**Values of mean nearest-neighbour distance and lattice parameter b for crystals of space group P2_1/m that contain germanium**

Below are 7 crystals of space group P2_1/m that contain germanium with their mean nearest-neighbour distance and lattice parameter b. The values come from calculations with LDA, run in SIESTA 5.4.2. The mean atomic mass comes from the chemical formula, not from the calculations.

```json
[
  {"crystal": "Si2GeN4", "mean nearest-neighbour distance (Å)": 1.7417, "mean atomic mass (u)": 26, "b (Å)": 2.95},
  {"crystal": "Ge2SiN4", "mean nearest-neighbour distance (Å)": 1.7735, "mean atomic mass (u)": 33, "b (Å)": 3.02},
  {"crystal": "NiPdGe2", "mean nearest-neighbour distance (Å)": 2.3778, "mean atomic mass (u)": 78, "b (Å)": 3.48},
  {"crystal": "NiPtGe2", "mean nearest-neighbour distance (Å)": 2.3808, "mean atomic mass (u)": 100, "b (Å)": 3.58},
  {"crystal": "GeSeS", "mean nearest-neighbour distance (Å)": 2.4641, "mean atomic mass (u)": 61, "b (Å)": 3.50},
  {"crystal": "SiGe2Sb4", "mean nearest-neighbour distance (Å)": 2.6694, "mean atomic mass (u)": 94, "b (Å)": 4.10},
  {"crystal": "SiGe2P4", "mean nearest-neighbour distance (Å)": 2.2984, "mean atomic mass (u)": 42, "b (Å)": 3.77}
]
```

The lattice parameter b and the mean nearest-neighbour distance tend to go together. A larger lattice parameter b usually comes with a larger mean nearest-neighbour distance. SiGe2P4 and GeSeS go against this. The lattice parameter b of SiGe2P4 is larger, 3.77 Å against 3.50 Å. Yet its mean nearest-neighbour distance is smaller, 2.2984 Å against 2.4641 Å. The lattice parameter b is largest for SiGe2Sb4 (4.10 Å) and smallest for Si2GeN4 (2.95 Å).